## Table of maximum zone-centre phonon frequency without LO shift and density for crystals of space group I-4m2

Here you find calculated maximum zone-centre phonon frequency without LO shift and density for 19 crystals of space group I-4m2. The method is PET-OMAD-S, and the program is UPET. The mean atomic mass is not a calculated result. It follows from the formula.

```
crystal     max. phonon at Γ, no LO shift (cm⁻¹)  density (g/cm³)  mean atomic mass (u)
Mg4PNCl2                                  618.26              2.6                 26.64
KLiMgTe2                                  321.86              3.6                 65.11
La2H2C                                   1237.48              3.9                 58.37
VAlO4                                     730.66              3.9                 23.65
GaGeSbS4                                  243.26              4.6                 56.05
In2GeS4                                   307.80              4.8                 61.50
In2BAsP2                                  585.21              5.0                 62.89
GeBiSbS4                                  228.82              5.5                 75.94
Zn4BeTe5                                  462.95              5.6                 90.85
GaGeSbSe4                                 218.02              5.8                 82.86
Ga3AsN2                                   552.45              5.9                 52.02
Ga5BiSb4                                  215.13              6.0                104.46
BaMgAgGe2                                 243.71              6.0                 82.95
ScGeSbTe4                                 188.36              6.1                107.11
Nb2Ge2SnC                                 698.71              6.4                 76.97
GaGeSbTe4                                 144.04              6.5                110.64
GeBi2Te4                                  109.49              7.4                143.00
Zr2TiMoN4                                 583.82              7.4                 47.79
AlGa2Bi2N5                                582.19              7.6                 65.44
```

Of all crystals in the table, La2H2C has the highest maximum zone-centre phonon frequency without LO shift (1237.48 cm⁻¹). GeBi2Te4 has the lowest maximum zone-centre phonon frequency without LO shift (109.49 cm⁻¹). Crystals with a higher mean atomic mass tend to have a lower maximum zone-centre phonon frequency without LO shift. Not all crystals follow it. Nb2Ge2SnC has a higher mean atomic mass than GaGeSbS4, 76.97 u versus 56.05 u. Its maximum zone-centre phonon frequency without LO shift, however, is higher: 698.71 cm⁻¹ versus 243.26 cm⁻¹.

Whether all of these crystals can be made is not clear from these calculations. Some of them exist only on paper.